Calculations with Quantum ESPRESSO at the PBEsol level furnish the substitution energy and density of states near the Fermi level of the 14 point defects in crystals that contain aluminium collected in the following table.

```
crystal,crystal structure,defect,substitution energy (eV),DOS within 0.4 eV of the Fermi level (states/eV per atom)
Al4CuIr,I422,"Ga-doped, cell of 24 atoms",0.3,0.4
Al6Co,I4/mmm,"Cu-doped, cell of 35 atoms",0.8,0.4
Al2Ga2PN3,P3m1,"Se-doped, cell of 32 atoms",0.3,0.1
Nb2AlC,P6_3/mmc,"B-doped, cell of 32 atoms",0.4,0.4
AlGaSbP,R3m,"Sn-doped, cell of 28 atoms",1.0,0.1
Al2Mo3C,P4_132,"B-doped, cell of 24 atoms",-0.1,0.6
Al3InC3,P-6m2,"N-doped, cell of 28 atoms",-2.9,0.2
MgAl7,R-3m,"Au-doped, cell of 32 atoms",-1.4,0.4
Al4NiRu,R-3m,"Pd-doped, cell of 24 atoms",-1.1,0.5
TaNbAl6,P4/mmm,"Zr-doped, cell of 32 atoms",-0.2,0.2
Cr2AlB2,Cmmm,"Cd-doped, +1% biaxial strain in the (100) plane, cell of 25 atoms",2.3,0.6
HfAl3,I4/mmm,"Ti-doped, cell of 32 atoms",0.0,0.3
AlInSbN,R3m,"S-doped, cell of 28 atoms",-2.1,0.2
La3Al11,Immm,"Y-doped, cell of 28 atoms",0.2,0.4
```

One looks in vain here for a systematic link between the substitution energy and the density of states near the Fermi level. The substitution energy is highest for Cd-doped Cr2AlB2, with 2.3 eV, and lowest for N-doped Al3InC3, with -2.9 eV.

In what follows the defects carry no charge, and the pure elements serve as the reference for atoms added or removed.